### Calculated density of states near the Fermi level and maximum shift of a host atom of tantalum vacancies

Calculations with PBE in VASP provide the density of states near the Fermi level and maximum shift of a host atom of the 11 tantalum vacancies gathered in the table below.

```
crystal  crystal structure                                      defect  DOS within 0.4 eV of the Fermi level (states/eV per atom)  max. shift of a host atom (Å)
TaN                  P-62m  Ta vacancy (3-fold site), cell of 35 atoms                                                        0.2                          0.036
ZrTaC2              P4/mmm                Ta vacancy, cell of 31 atoms                                                        0.2                          0.153
Ta5NbN6                 Cm  Ta vacancy (site 2 of 4), cell of 23 atoms                                                        0.2                          0.166
ZrTa5C6              P-3m1  Ta vacancy (site 2 of 3), cell of 35 atoms                                                        0.3                          0.094
TiTaCN                 R3m                Ta vacancy, cell of 27 atoms                                                        0.3                          0.153
TaSi2                 Fddd                Ta vacancy, cell of 35 atoms                                                        0.3                          0.223
TaW2N3               P-62c                Ta vacancy, cell of 35 atoms                                                        0.4                          0.122
TaMoN               P4/nmm                Ta vacancy, cell of 23 atoms                                                        0.4                          0.100
TaVC2                 R-3m                Ta vacancy, cell of 27 atoms                                                        0.4                          0.150
TaSiSnC               Pmm2                Ta vacancy, cell of 31 atoms                                                        0.5                          0.448
TaW              CsCl type                Ta vacancy, cell of 31 atoms                                                        0.8                          0.065
```

No clear connection between the maximum shift of a host atom and the density of states near the Fermi level can be made out in this table.